Point defects in crystals that contain chlorine: defect formation energy, outward shift of the neighbours and maximum shift of a host atom

The table below lists the defect formation energy, outward shift of the neighbours and maximum shift of a host atom of 6 point defects in crystals that contain chlorine, as calculated with WC in SIESTA.

| crystal | crystal structure | defect | defect formation energy (eV) | mean outward shift of neighbours (Å) | max. shift of a host atom (Å) |
|---|---|---|---|---|---|
| ZnGeCl6 | – | Zn vacancy, sheet, cell of 31 atoms | 5.30 | 0.003 | 0.0 |
| LiCl | Immm | Cl vacancy, +1.5% biaxial strain in the (110) plane, cell of 53 atoms | 4.93 | −0.044 | 0.0 |
| CdCl2 | – | Cd vacancy, sheet, cell of 35 atoms | 5.84 | 0.059 | 0.1 |
| K2BrCl | P4/mmm | K vacancy (next to 2 Br and 4 Cl), cell of 31 atoms | 5.51 | 0.130 | 0.2 |
| Sr2SbCl | P3m1 | Sr vacancy (6-fold site), cell of 35 atoms | 4.31 | 0.573 | 1.2 |
| Ba3CaCl4F4 | I4mm | Ba vacancy (site 1 of 2), cell of 23 atoms | 9.82 | 0.288 | 2.1 |

A tendency can be seen for the maximum shift of a host atom to be larger in those crystals whose outward shift of the neighbours is larger. The tendency does not hold for the Sr vacancy in Sr2SbCl and the Ba vacancy in Ba3CaCl4F4. With an outward shift of the neighbours of 0.573 Å, the Sr vacancy in Sr2SbCl exceeds the Ba vacancy in Ba3CaCl4F4 (0.288 Å) in this respect, but its maximum shift of a host atom of 1.2 Å is smaller than that of the Ba vacancy in Ba3CaCl4F4, which is 2.1 Å.